This table covers 9 sulfur-doped crystals. The change in volume per atom, distance to the site's neighbours and substitution energy shown for each were computed with SevenNet-l3i5+D3(BJ), and the runs were done in SevenNet.

```
crystal,crystal structure,defect,change in volume (%),mean distance to neighbours (Å),substitution energy (eV)
BaIF,P4/nmm,"S-doped, cell of 24 atoms",-0.81,3.9164,2.00
Bi2SeO2,I4/mmm,"S-doped, cell of 25 atoms",-0.87,3.5154,-0.04
NaAgBr2,R-3m,"S-doped, cell of 28 atoms",-1.78,2.6803,1.66
Ba2MgP2,Ibam,"S-doped, cell of 30 atoms",-0.20,2.6163,-1.73
Sc3Al2N5,R-3m,"S-doped, cell of 40 atoms",3.33,2.3232,1.46
FeSe2,Pnnm,"S-doped, cell of 24 atoms",-1.17,2.3119,-0.35
Ga5InN6,R3,"S-doped, cell of 24 atoms",4.68,2.3060,0.27
Si3N4,P31c,"S-doped, cell of 28 atoms",2.74,2.1564,2.54
LiHF2,R-3m,"S-doped, cell of 32 atoms",6.76,1.3494,5.63
```

Crystals with a larger change in volume per atom mostly have a smaller distance to the site's neighbours, though the trend is not strict. One exception is S-doped BaIF, with a change in volume per atom of -0.81 % and a distance to the site's neighbours of 3.9164 Å, compared with S-doped NaAgBr2, with a change in volume per atom of -1.78 % and a distance to the site's neighbours of 2.6803 Å. Its change in volume per atom is larger, but its distance to the site's neighbours is larger. In this table, S-doped BaIF has the largest distance to the site's neighbours, at 3.9164 Å, and S-doped LiHF2 the smallest, at 1.3494 Å.

The defects are neutral, and their energies are for atoms exchanged with the pure elements.